### Comparing shear modulus, bulk modulus and Poisson's ratio across crystals that contain gallium

We use the unnamed code with r2SCAN to calculate the shear modulus, bulk modulus and Poisson's ratio of 10 crystals that contain gallium. The table shows the results.

| crystal | structure | shear modulus (GPa) | bulk modulus (GPa) | Poisson's ratio |
|---|---|---|---|---|
| AlGaO3 | cubic perovskite | 76 | 190.3 | 0.324 |
| ScGaO3 | R-3c | 76 | 159.8 | 0.296 |
| Al2GaIn3N6 | P31m | 79 | 165.4 | 0.294 |
| AlGa3In2N6 | P3m1 | 85 | 173.4 | 0.290 |
| YGaO3 | R3c | 77 | 152.5 | 0.284 |
| GaIn3Sb2As2 | Fmm2 | 27 | 51.8 | 0.275 |
| Sc3Ga2N5 | Immm | 119 | 219.7 | 0.270 |
| AlGaIn2AsP3 | Cm | 41 | 74.6 | 0.268 |
| Al2GaSbAs2 | P3m1 | 40 | 65.5 | 0.247 |
| Ga2AsP | P3m1 | 52 | 79.7 | 0.230 |

At 219.7 GPa, the bulk modulus of Sc3Ga2N5 is the highest bulk modulus in the table. The lowest bulk modulus belongs to GaIn3Sb2As2, with 51.8 GPa. As a rule, the table shows a higher shear modulus for crystals whose bulk modulus is higher.

The trend breaks for AlGaO3 and Al2GaIn3N6. Although the bulk modulus of AlGaO3 is higher (190.3 GPa, compared with 165.4 GPa for Al2GaIn3N6), the shear modulus of AlGaO3 is lower (76 GPa, compared with 79 GPa). The mean bulk modulus is 67.9 GPa for the 4 crystals that contain arsenic, compared with 176.8 GPa for the rest of the table.